Maximum zone-centre phonon frequency without LO shift, density and elastic constant C11 across crystals of space group P6/mmm, calculated values

This memo covers 8 crystals of space group P6/mmm. For each one the table gives the maximum zone-centre phonon frequency without LO shift, density and elastic constant C11, calculated with PET-OMAD-S in UPET.

```
crystal   max. phonon at Γ, no LO shift (cm⁻¹)  density (g/cm³)  C11 (GPa)
CaHg5                                    156.8             11.4      64.86
Zn2Cd                                    180.6              8.0      93.57
LaGa2                                    239.1              6.7     139.08
BaPd5                                    234.4              9.9     152.42
YCu5                                     271.4              7.9     169.52
SrPd5                                    254.2              9.5     179.13
CaPd5                                    282.6              9.1     201.35
SrGa2Pt3                                 238.2             12.5     209.77
```

I see a tendency for the elastic constant C11 to follow the maximum zone-centre phonon frequency without LO shift: where the maximum zone-centre phonon frequency without LO shift is higher, the elastic constant C11 is mostly higher too. One exception is YCu5: its maximum zone-centre phonon frequency without LO shift is higher than that of SrGa2Pt3 (271.4 cm⁻¹ against 238.2 cm⁻¹), yet its elastic constant C11 is lower (169.52 GPa against 209.77 GPa).